Here we look at 14 crystals of space group I-4m2. For each one, the table gives the elastic constant C44 and band gap, calculated with LDA using VASP.

| crystal | C44 (GPa) | band gap (eV) |
|---|---|---|
| TaSi2C3 | 82.14 | 0.0 |
| Si2Ge3C | 80.44 | 0.0 |
| TiSi2C3 | 66.66 | 0.8 |
| TiWO4 | 60.98 | 0.0 |
| TaAlO4 | 55.75 | 2.2 |
| Al2InP3 | 54.46 | 1.4 |
| Al5SbAs2P2 | 50.88 | 0.8 |
| Al2InAs3 | 46.60 | 1.0 |
| Al3Sb2As | 41.08 | 0.9 |
| In3As2P | 39.39 | 0.0 |
| Zn3Te2Se | 35.58 | 1.0 |
| Al2InSb3 | 34.56 | 0.8 |
| Mg2CdHg2S5 | 26.07 | 0.8 |
| Cd3Te2Se | 21.59 | 0.4 |

It is natural to ask whether the band gap and the elastic constant C44 are linked. For the crystals in this table, there is no clear sign that they are.